### Maximum zone-centre phonon frequency without LO shift, mean nearest-neighbour distance and minimum optical phonon frequency in crystals of space group Cm, calculated values

This entry gives maximum zone-centre phonon frequency without LO shift, mean nearest-neighbour distance and minimum optical phonon frequency for 6 crystals of space group Cm. The values come from PBE calculations in VASP 6.6.1.

| crystal | max. phonon at Γ, no LO shift (cm⁻¹) | mean nearest-neighbour distance (Å) | min. optical phonon at Γ (cm⁻¹) |
|---|---|---|---|
| Bi2Sb2Te3Se3 | 170 | 2.9118 | 29.8 |
| LiPSe2 | 394 | 2.3700 | 61.5 |
| Ca4LiGaAs4 | 457 | 2.6875 | 78.7 |
| Mg2Zn3O5 | 562 | 1.9901 | 104.6 |
| Lu3GaO6 | 666 | 2.0454 | 55.8 |
| AlInO3 | 746 | 1.9173 | 40.4 |

The mean nearest-neighbour distance of Bi2Sb2Te3Se3 is 2.9118 Å, the largest here. The mean nearest-neighbour distance of AlInO3 is 1.9173 Å, the smallest here. The mean nearest-neighbour distance mostly runs against the maximum zone-centre phonon frequency without LO shift. A higher maximum zone-centre phonon frequency without LO shift tends to mean a smaller mean nearest-neighbour distance. An example that breaks the trend is Ca4LiGaAs4, whose maximum zone-centre phonon frequency without LO shift of 457 cm⁻¹ is higher than the 394 cm⁻¹ of LiPSe2, but whose mean nearest-neighbour distance of 2.6875 Å is larger than the 2.3700 Å of LiPSe2.